Densities of states near the Fermi level, calculated for crystals of space group P-6m2

Using LDA in Quantum ESPRESSO, the densities of states near the Fermi level were calculated for 13 crystals of space group P-6m2, and the results are tabulated below. Each structure had first been relaxed with PBE. Mean atomic masses are taken from the formulae, not from the calculations.

| crystal | mean atomic mass (u) | DOS within 0.2 eV of the Fermi level (states/eV per atom) |
|---|---|---|
| VMoP2 | 52.21 | 0.79 |
| Hf2W3N5 | 97.85 | 0.42 |
| HfTaN2 | 96.86 | 0.33 |
| Ni2Pd2SiGe | 71.82 | 0.56 |
| W3Mo2N5 | 81.35 | 0.58 |
| Co2NiCu | 60.03 | 0.96 |
| ZrNbN2 | 53.04 | 0.39 |
| Cr3Fe3Ge2 | 58.60 | 1.07 |
| LiLaAg | 84.57 | 0.97 |
| CuAuSn2 | 124.48 | 0.36 |
| VMoAs2 | 74.18 | 1.03 |
| NiCuPt2 | 128.10 | 1.39 |
| HfTiN2 | 63.59 | 0.28 |

No clear link between the density of states near the Fermi level and the mean atomic mass appears in these data.